**Crystals that contain carbon and their volume per atom, density and band gap**

Here we have 14 crystals that contain carbon, and for each one the table lists the volume per atom, density and band gap, which we calculated with r2SCAN+D3(BJ) in the unnamed code.

```
crystal           structure  volume per atom (Å³)  density (g/cm³)  band gap (eV)
CCl4                   C2/c                  25.0             2.05           4.63
LiC2N3                 Cmcm                  10.9             1.85           4.38
H2C4NO               P2_1/c                  10.5             1.58           3.32
H2C4SN               P2_1/c                  11.5             1.74           3.09
TeH4CN2                Pnma                  13.6             2.62           2.94
CdCN2                  R-3m                  13.1             4.85           2.83
Te3H8C16         P2_12_12_1                  13.5             2.66           2.17
CuCNO                P6_3mc                  11.9             3.70           1.78
PbH22C16Br6N2F2         P-1                  12.4             2.63           1.32
H10C14SNO            P2_1/c                   9.8             1.51           1.30
Te6H2C7                 P-1                  20.9             4.52           0.35
Nb3VC2                 P3m1                  13.2             7.44           0.00
NbW2C3                P-3m1                  10.6            13.02           0.00
TaC               rock salt                  11.0            14.56           0.00
```

A crystal with a larger band gap here usually has a lower density, though it isn't a strict rule. If you compare TeH4CN2 with H10C14SNO, it goes against the trend. TeH4CN2 has the larger band gap (2.94 eV against 1.30 eV), and still its density (2.62 g/cm³) is higher than that of H10C14SNO (1.51 g/cm³). Take the 8 crystals that contain nitrogen. Their mean band gap is 2.62 eV. For the remaining crystals it's 1.19 eV.